Density and volume per atom for a set of crystals of four elements

We report the density and volume per atom of 18 crystals of four elements, calculated at the PBE level with VASP 6.6.1. The mean atomic mass is not a calculated result but follows directly from the formula.

| crystal | structure | mean atomic mass (u) | density (g/cm³) | volume per atom (Å³) |
|---|---|---|---|---|
| CoAgSnSb | Pmn2_1 | 102 | 8.6 | 19.7 |
| Li4SiGeTe6 | Cm | 75 | 4.0 | 30.8 |
| ZrHfMn2Si2 | P-62m | 73 | 7.9 | 15.4 |
| GaInAsN | Cm | 68 | 5.8 | 19.4 |
| ZnHgSn2O6 | R3 | 60 | 7.7 | 12.9 |
| AlGaIn2P4 | Cm | 56 | 4.0 | 23.5 |
| Cu2HgSiO4 | P-3m1 | 52 | 6.9 | 12.6 |
| La4HfTi3O14 | R-3m | 50 | 6.2 | 13.4 |
| MgHfCu2O4 | P-6m2 | 49 | 6.6 | 12.4 |
| MgCd2TeO6 | Fm-3m | 47 | 6.4 | 12.2 |
| LiSc2AuO4 | C2/m | 45 | 5.5 | 13.6 |
| SiGe2PbO8 | C2 | 42 | 4.3 | 16.4 |
| ZnBe2Al2Cu | Pm | 33 | 4.1 | 13.7 |
| SrCaTi2O6 | P4/mmm | 32 | 4.4 | 12.0 |
| K2INO8 | I-4m2 | 29 | 2.7 | 18.0 |
| Mg6AlB3S12 | Pm | 27 | 2.3 | 19.2 |
| AlGa2P3O12 | C2 | 25 | 3.1 | 13.6 |
| LiCNO | R3m | 12 | 1.8 | 11.3 |

As a general tendency, the mean atomic mass is higher in crystals whose density is higher. For MgCd2TeO6 and Li4SiGeTe6 the pattern is reversed: MgCd2TeO6 leads in density (6.4 g/cm³ against 4.0 g/cm³), yet its mean atomic mass is lower (47 u against 75 u).

The lower density of Li4SiGeTe6 compared with MgCd2TeO6 follows from its volume per atom of 30.8 Å³ against 12.2 Å³, which outweighs its heavier atoms. LiSc2AuO4 and AlGaIn2P4 do not follow the tendency either, since LiSc2AuO4 has the higher density (5.5 g/cm³ vs. 4.0 g/cm³) while its mean atomic mass is lower than that of AlGaIn2P4 (45 u vs. 56 u). AlGaIn2P4 has heavier atoms than LiSc2AuO4, yet it is less dense. The reason is the volume per atom, 23.5 Å³ for AlGaIn2P4 against 13.6 Å³ for LiSc2AuO4. In this set, the density spans 1.8 g/cm³ (LiCNO) to 8.6 g/cm³ (CoAgSnSb).